**Calculated effective hole mass and band gap for crystals that contain aluminium**

For 6 crystals that contain aluminium, effective hole mass and band gap were calculated with PW91 using VASP 6.6.1. The results are listed below. Structural relaxation was done separately, with PBE, before these runs. Mean atomic mass comes directly from the chemical formula, not from the calculations. With PW91, calculated band gaps tend to fall below measured values.

```
crystal,structure,hole mass (mₑ),band gap (eV),mean atomic mass (u)
Al2GaInSb4,P-4m2,0.06,0.3,90.7
Al2Ga2SbAs3,Cm,0.11,0.3,67.5
Al5InAs3P3,P1,0.26,1.5,47.3
Al2GaInP4,P-4m2,0.26,1.6,45.3
Al2GaInN4,P-4m2,0.46,1.6,36.8
Al3InO6,Cm,2.92,3.1,29.2
```

Band gap generally runs against mean atomic mass: crystals whose mean atomic mass is higher mostly have a smaller band gap.